Listed here are 14 crystals of three elements with their effective hole mass, volume per atom, minimum direct gap and maximum zone-centre phonon frequency without LO shift. I obtained every value from r2SCAN+D3(BJ) calculations run in the unnamed code.

| crystal | structure | hole mass (mₑ) | volume per atom (Å³) | minimum direct gap (eV) | max. phonon at Γ, no LO shift (cm⁻¹) |
|---|---|---|---|---|---|
| Au5HI4 | I4/mmm | 0.36 | 31.410 | 0.3 | 147 |
| CeSeO | half-Heusler | 1.22 | 20.516 | 1.2 | 231 |
| In4Se3S | P3m1 | 0.26 | 28.857 | 0.9 | 267 |
| TaCu3Se4 | P-43m | 0.62 | 22.012 | 2.2 | 281 |
| SnSeS | P3m1 | 0.67 | 24.623 | 1.8 | 319 |
| Zn2Al2Se5 | P-3m1 | 0.59 | 22.145 | 1.0 | 478 |
| SiGeS4 | I4_1/a | 0.94 | 21.496 | 1.7 | 596 |
| LaLuO3 | P-6m2 | 1.81 | 19.845 | 2.5 | 638 |
| Ga2InN3 | I-4m2 | 0.28 | 12.560 | 1.1 | 670 |
| ScTaO4 | P-4m2 | 1.24 | 10.412 | 3.4 | 696 |
| WMoO4 | Cm | 0.49 | 11.312 | 1.6 | 738 |
| TiSiO4 | Cmmm | 1.74 | 9.021 | 1.5 | 884 |
| H3C3S | P2_1/c | 0.86 | 10.017 | 1.6 | 3116 |
| H4C8N | P-1 | 3.01 | 10.096 | 1.6 | 3207 |

I find the largest value of maximum zone-centre phonon frequency without LO shift for H4C8N, 3207 cm⁻¹, and the smallest for Au5HI4, 147 cm⁻¹. Crystals with a higher maximum zone-centre phonon frequency without LO shift mostly have a smaller volume per atom. SnSeS goes against this. Its maximum zone-centre phonon frequency without LO shift is higher than that of CeSeO (319 cm⁻¹ against 231 cm⁻¹), yet its volume per atom is larger (24.623 Å³ against 20.516 Å³). Among the 3 entries that contain hydrogen, the maximum zone-centre phonon frequency without LO shift averages 2157 cm⁻¹. The remaining crystals average 527 cm⁻¹.